## Comparison of crystals that contain oxygen by minimum direct gap and volume per atom

Calculated values of minimum direct gap and volume per atom for 14 crystals that contain oxygen are collected in the table. All calculations used LAK and were run in VASP.

| crystal | minimum direct gap (eV) | volume per atom (Å³) |
|---|---|---|
| LaOF (P4/nmm) | 5.0 | 16.3 |
| TiGeN2O (Cc) | 3.1 | 15.9 |
| Sr2HfO4 (I4/mmm) | 4.7 | 15.4 |
| WMoO6 (P4mm) | 0.6 | 14.3 |
| W3MoO12 (I4mm) | 0.8 | 14.3 |
| ZrHf3O8 (C222) | 5.0 | 14.2 |
| NaYO2 (R-3m) | 5.2 | 13.9 |
| Ba3Ti2SnO9 (Cmmm) | 2.8 | 13.6 |
| SrTiO3 (P4mm) | 2.8 | 12.3 |
| ZrTiO4 (Cmmm) | 2.7 | 11.9 |
| TiO2 (I4_1/amd) | 3.0 | 11.7 |
| TiO2 (P4_2/nmc) | 3.1 | 10.1 |
| TiSi3O8 (C2/m) | 2.3 | 8.5 |
| SiO2 (Pa-3) | 5.5 | 7.4 |

SiO2 has the largest minimum direct gap in the table, at 5.5 eV, and WMoO6 the smallest, at 0.6 eV. Across the table, the minimum direct gap varies without evident dependence on the volume per atom.